### Table of maximum gap near the Fermi level and substitution energy for indium-doped crystals

This table contains calculated values of the maximum gap near the Fermi level and substitution energy for 7 indium-doped crystals. The calculations were made with PBE in VASP 6.6.1.

| crystal | crystal structure | defect | max. gap near the Fermi level (eV) | substitution energy (eV) |
|---|---|---|---|---|
| Si2GeN4 | Pm | In-doped, cell of 28 atoms | 3.169 | 5.3 |
| SrTiO3 | R3m | In-doped, cell of 35 atoms | 2.471 | 7.1 |
| Mg3Zn2O5 | R-3m | In-doped, cell of 40 atoms | 1.774 | 4.7 |
| Zn2CdS3 | I-4m2 | In-doped, cell of 30 atoms | 1.319 | 1.2 |
| CdZnS2 | P-4m2 | In-doped, −1.5% biaxial strain in the (001) plane, cell of 32 atoms | 1.177 | 1.1 |
| MgZn3O4 | I-42m | In-doped, cell of 32 atoms | 0.982 | 0.9 |
| SiC | Imm2 | In-doped, cell of 30 atoms | 0.251 | 2.2 |

The substitution energy mostly increases along with the maximum gap near the Fermi level. This does not hold for In-doped CdZnS2 and In-doped SiC. The maximum gap near the Fermi level of In-doped CdZnS2 is larger, 1.177 eV against 0.251 eV, while its substitution energy is lower, 1.1 eV against 2.2 eV. With atoms exchanged with the pure elements as reference, the energies of the neutral defects are given.